This entry collects formation energy, volume per atom and band gap for 16 crystals that contain aluminium. None of the values is measured: I calculated all of them in CP2K with LDA.

| crystal | structure | formation energy (eV/atom) | volume per atom (Å³) | band gap (eV) |
|---|---|---|---|---|
| Y2AlBN4 | Pmm2 | -1.1671 | 11.9 | 0.00 |
| AlInO3 | cubic perovskite | -2.1469 | 9.6 | 0.00 |
| Ti2Al3N3O4 | I-4m2 | -1.7119 | 10.4 | 0.00 |
| AlCu | R-3m | -0.1386 | 12.9 | 0.00 |
| AlGa2InSe6 | R3 | -0.5256 | 21.7 | 0.00 |
| AlBP2 | Pmma | 0.1603 | 18.2 | 0.00 |
| YAl | CsCl type | -0.4727 | 21.9 | 0.00 |
| AlGa3Bi3N | Pmm2 | 0.0444 | 24.1 | 0.00 |
| Al2GaB3P3N3 | P-62m | -0.4579 | 14.3 | 0.16 |
| Al4SbAsP2 | P-42m | -0.4433 | 22.5 | 0.55 |
| Ga3AlAs4 | Cm | -0.3612 | 22.2 | 0.63 |
| AlGaIn2AsP3 | Cm | -0.3366 | 22.8 | 0.92 |
| YAlCO | P6_3mc | -1.8104 | 12.8 | 1.32 |
| ScAlBN3 | P3m1 | -1.3100 | 9.9 | 2.59 |
| AlB3N4 | P-43m | -1.3846 | 6.8 | 3.57 |
| AlNO4 | I-4 | -1.3901 | 10.4 | 6.00 |

Of the crystals listed, AlBP2 has the highest formation energy, 0.1603 eV/atom, and AlInO3 the lowest, -2.1469 eV/atom. On the whole, the formation energy is higher where the volume per atom is larger.

The formation energy of YAl is lower than that of AlCu (-0.4727 eV/atom against -0.1386 eV/atom), even though YAl has the larger volume per atom (21.9 Å³ against 12.9 Å³). I also find the tendency broken by Al4SbAsP2 and AlBP2. The volume per atom of Al4SbAsP2 is larger, 22.5 Å³ compared with 18.2 Å³ for AlBP2, but its formation energy is lower, at -0.4433 eV/atom against 0.1603 eV/atom. Averaged over the 4 crystals that contain oxygen, the formation energy comes to -1.7648 eV/atom, against -0.5327 eV/atom for the rest. Band gaps calculated with LDA are usually smaller than measured ones. Calculations of this kind do not show whether all of these crystals can be made, and some of them exist only on paper.